The following table gathers 10 crystals of space group Pmm2 that contain selenium, together with their band gap, lattice parameter a and density as calculated at the LDA level in SIESTA 5.4.2. The column with the mean atomic mass is derived from the formula and does not come from the calculations.

```
crystal     band gap (eV)  mean atomic mass (u)  a (Å)  density (g/cm³)
NbW2MoSe8            0.00                 99.03   3.31            8.258
NbMo3Se8             0.00                 84.38   3.31            7.047
NbW3Se8              0.00                106.35   3.30            8.925
ReWMo2Se8            0.00                 99.48   3.25            8.517
NbWMo2Se8            0.00                 91.70   3.31            7.654
Li2HfPbSe4           0.39                 89.43   3.87            6.652
MgHgTeSe             0.58                107.87   4.44            5.911
WMo3Se8              0.70                 91.95   3.27            7.817
MgCdTeSe             1.27                 85.82   4.40            4.763
MgZnTeSe             1.32                 74.06   4.21            4.522
```

Crystals with a higher density tend to have a smaller band gap. You can see an exception in WMo3Se8 and NbMo3Se8: WMo3Se8 has the higher density of the two, 7.817 g/cm³ compared with 7.047 g/cm³, and still its band gap (0.70 eV) is larger than that of NbMo3Se8 (0.00 eV). A mean band gap of 1.06 eV is found for the 3 crystals that contain tellurium, against 0.16 eV for all the others. With LDA, volumes tend to come out slightly smaller than measured, so the resulting densities are slightly too high.